Elastic constant C11, formation energy and elastic constant C33 for crystals of three elements

This table collects 11 crystals of three elements together with their elastic constant C11, formation energy and elastic constant C33. The values come from calculations with MACE-MPA-0, run in MACE 0.3.16.

```
crystal             C11 (GPa)  formation energy (eV/atom)  C33 (GPa)
InCu3O2 (R-3m)           59.5                      -0.531       43.3
AlSb2P3 (P-6m2)          44.0                       0.117       69.7
GaIn2As3 (P3m1)          87.8                      -0.257       99.2
Cd2SeS (R-3m)            99.3                      -0.491      100.2
ZrSnC2 (P-4m2)          175.1                       0.426      101.3
Ca6GaN5 (P6_3/mcm)      144.0                      -0.847      157.1
Mn2NCl (P-4m2)          120.6                      -0.294      177.2
LiYO2 (P6_3/mmc)        168.0                      -2.970      218.2
Hf2MoSi6 (I4/mmm)       249.8                      -0.406      255.6
Hf3Si3N8 (R3)           251.4                      -1.183      309.7
WSiGe (I4mm)            388.1                      -0.134      409.3
```

The highest formation energy belongs to ZrSnC2 (0.426 eV/atom), and the lowest to LiYO2 (-2.970 eV/atom). Knowing the formation energy of a crystal here does not tell you much about its elastic constant C33.